Table of defect formation energy and gap between filled and empty levels: point defects in crystals that contain magnesium

The table gives defect formation energy and gap between filled and empty levels for 7 point defects in crystals that contain magnesium, calculated with PBEsol in GPAW 26.7.0.

```
crystal,crystal structure,defect,defect formation energy (eV),gap between filled and empty levels (eV)
ScAlMgO4,R3m,"Al-on-Sc antisite, cell of 28 atoms",2.19,3.609
Mg2VBO6,R3,"B vacancy, cell of 39 atoms",10.09,0.571
Mg3Sb2,C2/m,"Mg vacancy (6-fold site), −2% biaxial strain in the (10-10) plane, cell of 29 atoms",1.83,0.000
MgZnO2,P3m1,"Zn-on-Mg antisite, cell of 36 atoms",2.37,1.617
CaMg3H8,Immm,"Mg vacancy (site 2 of 2), cell of 23 atoms",3.08,1.698
Mg2ZnO3,P-3m1,"Zn vacancy, +3% biaxial strain in the (0001) plane, cell of 23 atoms",5.40,0.000
Na2MgZnAs2,P-4m2,"Na-on-Mg antisite, −2% biaxial strain in the (001) plane, cell of 24 atoms",1.35,0.000
```

There is no clear relation between the defect formation energy and the gap between filled and empty levels in this table. Only neutral defects are considered. Atoms added or removed are exchanged with the pure elements.